# Calculated ionisation energy, electron affinity and surface energy of films that contain boron

Below are calculated values of the ionisation energy, electron affinity and surface energy for 9 films that contain boron. The method is PBE, and the program is SIESTA 5.4.2.

```
crystal          crystal structure   film  ionisation energy (eV)  electron affinity (eV)  surface energy (J/m²)
Al3B2P5(100)                  Imm2  5.4 Å                     5.1                   5.029                  1.028
AlB2SbP2(11-20)               P3m1  5.4 Å                     4.7                   4.646                  0.908
Al2B2PN3(010)                   Cm  4.0 Å                     5.1                   4.407                  1.226
InBP2(11-20)                  P3m1  7.2 Å                     4.7                   4.088                  0.060
GaBAs2(11-20)                 P3m1  9.3 Å                     4.8                   3.996                  0.279
AlB2N3(100)                  I-4m2  6.8 Å                     5.4                   3.893                  2.281
BN(11-20)                 wurtzite  5.1 Å                     6.6                   2.678                  2.430
ScBN2(110)                    C2/m  7.8 Å                     4.2                   2.327                  0.211
CsNa2BO3(100)                 Pmmn  5.9 Å                     2.3                   0.390                  0.480
```

The ionisation energy is highest for BN(11-20), with 6.6 eV. It is lowest for CsNa2BO3(100), with 2.3 eV. The surface energy and the ionisation energy tend to rise together. Where the surface energy is higher, the ionisation energy is mostly higher too. CsNa2BO3(100) and InBP2(11-20) go against this tendency. The surface energy of CsNa2BO3(100) is higher, 0.480 J/m² against 0.060 J/m². Yet its ionisation energy is lower, 2.3 eV against 4.7 eV. If only the 4 crystals that contain nitrogen are counted, the mean ionisation energy is 5.3 eV. The other crystals give a mean of 4.3 eV.